We calculate the band gap, ionisation energy and electron affinity of 19 films with (001) faces with HSE06@PBE, using GPAW, and collect the results in the table below. Before these calculations, we relax the crystal structures with PBEsol.

| crystal | crystal structure | film | band gap (eV) | ionisation energy (eV) | electron affinity (eV) |
|---|---|---|---|---|---|
| CsHgSe(001) | – | 7 Å, Cs at the surface | 1.6 | 2.736 | 1.15 |
| NaCl(001) | rock salt | 5.6 Å | 6.4 | 7.846 | 1.47 |
| NaMgAs(001) | P4/nmm | 14.2 Å | 1.7 | 3.393 | 1.70 |
| NaBr(001) | rock salt | 11.8 Å | 5.4 | 7.223 | 1.83 |
| HfO2(001) | P4_2/mnm | 6.4 Å | 5.8 | 7.707 | 1.87 |
| Sr2PdO3(001) | – | 13 Å, Sr at the surface | 2.1 | 4.144 | 2.05 |
| MgS(001) | rock salt | 10.4 Å | 4.0 | 6.236 | 2.22 |
| Al2SiO5(001) | Cmcm | 9.1 Å | 7.1 | 9.336 | 2.23 |
| GaAlN2(001) | – | 8 Å, Al at the surface | 3.4 | 5.701 | 2.26 |
| CsAgCl2(001) | – | 11 Å, Ag at the surface | 4.3 | 6.575 | 2.27 |
| LiMgN(001) | Pnma | 12.5 Å | 1.3 | 3.645 | 2.32 |
| NbAlO4(001) | C2/m | 6.2 Å | 5.7 | 8.099 | 2.35 |
| PbTe(001) | rock salt | 6.4 Å | 1.5 | 4.598 | 3.09 |
| CaMoO4(001) | – | 8 Å, O at the surface | 5.2 | 8.618 | 3.40 |
| Na3PTeS3(001) | – | 14 Å, Te at the surface | 2.6 | 6.144 | 3.58 |
| AlGaInN3(001) | P2_1 | 4.9 Å | 2.4 | 6.684 | 4.26 |
| In2O3(001) | C2/c | 10.6 Å | 2.8 | 7.566 | 4.77 |
| SiGeO4(001) | P-42_1m | 11.2 Å | 2.9 | 7.798 | 4.91 |
| GeSnO4(001) | P2_1/c | 7.6 Å | 2.6 | 8.624 | 6.03 |

Sorting by ionisation energy, we find that the band gap mostly rises along with it. A case that does not fit is the comparison of GeSnO4(001) (ionisation energy 8.624 eV, band gap 2.6 eV) with NaBr(001) (ionisation energy 7.223 eV, band gap 5.4 eV), where the higher ionisation energy is accompanied by a smaller band gap. HfO2(001) and SiGeO4(001) have nearly the same ionisation energy (7.707 eV and 7.798 eV), but clearly different values of the band gap (5.8 eV and 2.9 eV).